Using VASP 6.6.1 with PBE+D3(BJ), I obtained the density, mean nearest-neighbour distance and formation energy of 14 crystals of space group Pm, listed in the table below. I derived the mean atomic mass from the chemical formula, not from the calculations.

```
crystal	density (g/cm³)	mean nearest-neighbour distance (Å)	formation energy (eV/atom)	mean atomic mass (u)
ZrHfTaNbS8	5.6	2.48	-1.3780	67
Ti2Ta2Se3S5	6.0	2.47	-1.0807	71
Nb2W2Se3S5	6.9	2.46	-0.9059	79
W3MoSe3S5	7.9	2.44	-0.8189	87
ReMo3Se3S5	6.7	2.42	-0.7254	73
VW3Se6S2	8.3	2.47	-0.6696	95
Ta2ReMoTe4S4	8.4	2.52	-0.6480	107
W2Sn2SeS7	6.2	2.41	-0.3893	76
Mo2Sn2Se7S	6.3	2.60	-0.3547	85
Bi2Sb2TeSe5	7.0	2.88	-0.3138	118
W2Te3Se	9.7	2.67	-0.1580	138
InBiSb6Te12	6.8	3.02	-0.1520	129
ReTeSe	9.8	2.58	-0.0972	131
Pt2Re2TeSe7	9.8	2.52	-0.0026	120
```

In general, the mean atomic mass is higher where the density is higher, though not in every case. This does not hold for VW3Se6S2 and InBiSb6Te12. Although the density of VW3Se6S2 is higher (8.3 g/cm³ compared with 6.8 g/cm³), its mean atomic mass of 95 u is lower than the 129 u of InBiSb6Te12. Each atom of InBiSb6Te12 takes up more room than an atom of VW3Se6S2 (31.64 Å³ against 18.99 Å³). That is why InBiSb6Te12 is the less dense crystal, despite its heavier atoms.